Listed below are 20 crystals that contain chlorine with their formation energy, bulk modulus and shear modulus. These are calculated values, obtained with PBE+D3(BJ) in VASP.

| crystal | formation energy (eV/atom) | bulk modulus (GPa) | shear modulus (GPa) |
|---|---|---|---|
| HfTiCl8 (P2) | -1.802 | 11.23 | 6.6 |
| KNbCl6 (F-43m) | -1.568 | 12.29 | 4.8 |
| Ti2Br3Cl5 (P1) | -1.556 | 12.91 | 6.9 |
| ScAgCl4 (P2/m) | -1.614 | 16.90 | 5.7 |
| Ca2BrCl3 (P3m1) | -2.468 | 17.01 | 9.4 |
| Au2BrCl (I-4m2) | -0.180 | 19.00 | 3.0 |
| Au4BrCl3 (Imm2) | -0.189 | 19.52 | 3.4 |
| Bi2PICl2 (Pmn2_1) | -0.586 | 19.86 | 8.7 |
| CaCdCl4 (C2/m) | -1.848 | 20.01 | 9.9 |
| Ag4I3Cl (P3m1) | -0.385 | 20.32 | 5.8 |
| AlGaCl6 (C2) | -1.416 | 20.55 | 11.2 |
| MgCd2Cl6 (P-31m) | -1.449 | 21.48 | 10.8 |
| Mg2CdCl6 (C2/m) | -1.720 | 22.24 | 11.7 |
| Mg2ZnCl6 (C2/m) | -1.724 | 23.47 | 12.7 |
| In2BrClO2 (Pmm2) | -1.434 | 32.77 | 20.6 |
| Hf2PS2Cl (Pm) | -1.383 | 35.23 | 24.4 |
| BaCl2 (P-62m) | -2.717 | 35.95 | 14.9 |
| ZrTiN2Cl2 (Pmm2) | -1.721 | 44.16 | 32.5 |
| HfTiN2Cl2 (P2_1/m) | -1.776 | 44.95 | 33.6 |
| HfTiN2Cl2 (Pmm2) | -1.762 | 45.92 | 34.3 |

- Crystals with a higher bulk modulus tend, on the whole, to have a higher shear modulus as well.
- An exception can be seen in Au2BrCl, whose bulk modulus (19.00 GPa) is higher than that of HfTiCl8 (11.23 GPa), while its shear modulus (3.0 GPa) is lower than that of HfTiCl8 (6.6 GPa).
- A further exception concerns Au4BrCl3 and Ti2Br3Cl5: Au4BrCl3 has the higher bulk modulus of the two (19.52 GPa against 12.91 GPa), yet its shear modulus is lower than that of Ti2Br3Cl5 (3.4 GPa against 6.9 GPa).
- The 3 crystals that contain nitrogen have a mean shear modulus of 33.5 GPa, the others one of 10.0 GPa.
- The shear modulus is highest for HfTiN2Cl2 (Pmm2) and lowest for Au2BrCl, at 34.3 GPa and 3.0 GPa.

Whether each of these crystals can be made is not something these calculations reveal, and a number of them exist only on paper.